The 11 crystals of space group P6_3/mmc that contain phosphorus below are listed with their band gap, elastic constant C12, minimum optical phonon frequency and mean nearest-neighbour distance, computed by PBEsol in VASP 6.6.1.

| crystal | band gap (eV) | C12 (GPa) | min. optical phonon at Γ (cm⁻¹) | mean nearest-neighbour distance (Å) |
|---|---|---|---|---|
| Cu3P | 0.0 | 184 | -37.40 | 2.3039 |
| Pb3BPO3 | 0.0 | 64 | 36.93 | 2.0329 |
| Li2CuP | 0.0 | 51 | 69.14 | 2.4242 |
| SrAgP | 0.2 | 50 | 79.14 | 2.7589 |
| Ca3BPO3 | 2.4 | 46 | 80.59 | 1.9484 |
| BaAuP | 0.0 | 44 | 56.65 | 2.8039 |
| SrCuP | 0.0 | 37 | 93.21 | 2.6173 |
| HgP2 | 0.2 | 24 | 13.73 | 2.5729 |
| SrLiP | 1.2 | 21 | 93.80 | 2.7374 |
| Na3P | 0.4 | 21 | 86.82 | 2.8652 |
| K3P | 0.2 | 15 | 59.42 | 3.2696 |

The elastic constant C12 ranges from 15 GPa for K3P to 184 GPa for Cu3P. A larger mean nearest-neighbour distance mostly goes with a lower elastic constant C12 in these crystals. A deviation: SrAgP has mean nearest-neighbour distance 2.7589 Å and elastic constant C12 50 GPa, while HgP2 has mean nearest-neighbour distance 2.5729 Å and elastic constant C12 24 GPa. Although the mean nearest-neighbour distance of SrAgP is larger, its elastic constant C12 is higher. Crystals that contain copper (3 in the table) average 91 GPa in elastic constant C12, against 36 GPa for the others.

Phonon frequencies below zero in the table represent imaginary modes. Any such mode shows that the structure in this form is not stable.